### Crystals of space group P6_3: band gap and formation energy

The band gap and formation energy shown here were obtained from PBE calculations in Quantum ESPRESSO for 6 crystals of space group P6_3.

```
crystal   band gap (eV)  formation energy (eV/atom)
LiAgSO4             2.7                       -1.33
InI3O9              3.4                       -0.57
NaAlSiO4            4.1                       -2.71
AlI3O9              3.4                       -0.83
RbGaSiO4            3.9                       -2.30
RbScSiO4            4.3                       -2.87
```

I found that a higher formation energy usually went together with a smaller band gap. This did not hold for InI3O9 and LiAgSO4. The formation energy of InI3O9 was higher, -0.57 eV/atom against -1.33 eV/atom, yet its band gap was larger, 3.4 eV against 2.7 eV.

Averaged over the 3 crystals that contain silicon, the band gap was 4.1 eV. For the other crystals it was 3.2 eV. Of all the crystals in the table, RbScSiO4 had the largest band gap (4.3 eV), and LiAgSO4 had the smallest band gap (2.7 eV).

Whether each of these crystals can be made was not shown by these calculations, and a few of them exist only on paper.